Computed band gap and effective electron mass across crystals that contain oxygen

We report here the band gap and effective electron mass of 16 crystals that contain oxygen. Each value comes from an LAK calculation run in VASP 6.6.1. Before these calculations, all structures were relaxed with r2SCAN.

| crystal | band gap (eV) | electron mass (mₑ) |
|---|---|---|
| BaSrHfSnO6 (P4/n) | 5.210 | 0.39 |
| AlPO4 (P3_121) | 6.382 | 0.50 |
| LaGaO3 (R-3c) | 4.825 | 0.50 |
| ZrHf2TiO8 (C222) | 3.570 | 1.01 |
| Sc2TaNbO8 (P2) | 4.304 | 2.19 |
| MoPb2O5 (C2/m) | 3.084 | 1.04 |
| Mg2CdWO6 (Imm2) | 2.079 | 0.51 |
| HfSnO4 (P2_12_12) | 4.064 | 0.40 |
| MnGeO3 (R-3) | 2.312 | 0.33 |
| Y7ScO12 (Pm) | 3.462 | 0.81 |
| Zr2HfO6 (P-3m1) | 4.075 | 1.00 |
| NaCdBO3 (C2/c) | 2.824 | 0.44 |
| HfSiGe2O8 (Cmmm) | 3.427 | 0.37 |
| BaSr2Ti3O9 (P-3m1) | 2.401 | 0.65 |
| Sr2HgB2O6 (R-3m) | 2.082 | 0.39 |
| Zr2Pb3O7 (I4/mmm) | 2.649 | 0.45 |

Comparing the effective electron mass with the band gap across the table reveals no consistent pattern. The band gap ranges from 2.079 eV for Mg2CdWO6 to 6.382 eV for AlPO4.

These calculations say nothing about whether all of the crystals can be made, and some of them have so far been described only on paper.